**The ionisation energy, electron affinity and minimum direct gap of films that contain oxygen from calculation**

The 10 films that contain oxygen in the table were treated with vdW-DF-cx in VASP, and their ionisation energy, electron affinity and minimum direct gap are given as calculated. The calculations rest on structures relaxed earlier with PBE.

| crystal | crystal structure | film | ionisation energy (eV) | electron affinity (eV) | minimum direct gap (eV) |
|---|---|---|---|---|---|
| SiO2(001) | P4_12_12 | 5.3 Å | 8.098 | 4.819 | 3.28 |
| MgPbO2(100) | P4/nmm | 9.6 Å | 5.065 | 3.648 | 1.42 |
| ZnO(10-10) | wurtzite | 5.7 Å | 5.983 | 4.685 | 1.30 |
| LaYO3(11-20) | P3m1 | 7.6 Å | 4.303 | 1.871 | 2.68 |
| In2O3(010) | Pbcn | 11.2 Å | 6.498 | 6.249 | 0.25 |
| Cu2O(111) | Pn-3m | 10.0 Å | 5.007 | 4.508 | 0.50 |
| HfO2(001) | rutile | 19.4 Å | 5.765 | 2.350 | 3.42 |
| ZrO2(100) | P4_2/nmc | 9.1 Å | 5.189 | 2.328 | 3.03 |
| YNbO4(001) | P2/c | 10.6 Å | 7.292 | 3.865 | 3.50 |
| MgTiO3(0001) | R-3 | 18.7 Å | 4.428 | 2.377 | 2.08 |

At the top of the ionisation energy scale stands SiO2(001) with 8.098 eV, at the bottom LaYO3(11-20) with 4.303 eV. Crystals with a higher ionisation energy tend to have a larger electron affinity as well. Compared with Cu2O(111), HfO2(001) has a higher ionisation energy (5.765 eV against 5.007 eV) but a smaller electron affinity (2.350 eV against 4.508 eV), contrary to the trend.